**Results for single layers: minimum direct gap and electron affinity**

The following table gives calculated values for 11 single layers: the minimum direct gap and electron affinity, obtained with PBE in CP2K 2026.2. These calculations use structures that had already been relaxed with rev-vdW-DF2.

| crystal | minimum direct gap (eV) | electron affinity (eV) |
|---|---|---|
| NiPtO4 | 0.58 | 6.8 |
| PbSb2Te4 | 0.96 | 3.5 |
| WTe2 | 1.11 | 2.9 |
| PdPtS4 | 1.24 | 4.9 |
| Ge2SeS | 1.39 | 3.5 |
| PtSnSe4 | 1.44 | 4.6 |
| MoSe2 | 1.52 | 3.8 |
| WSe2 | 1.64 | 3.4 |
| WS2 | 1.90 | 3.8 |
| PtS2 | 1.91 | 4.5 |
| PbBr2 | 3.17 | 4.4 |

The minimum direct gap ranges from 0.58 eV for NiPtO4 to 3.17 eV for PbBr2. The electron affinity does not rise or fall with the minimum direct gap in any consistent manner here.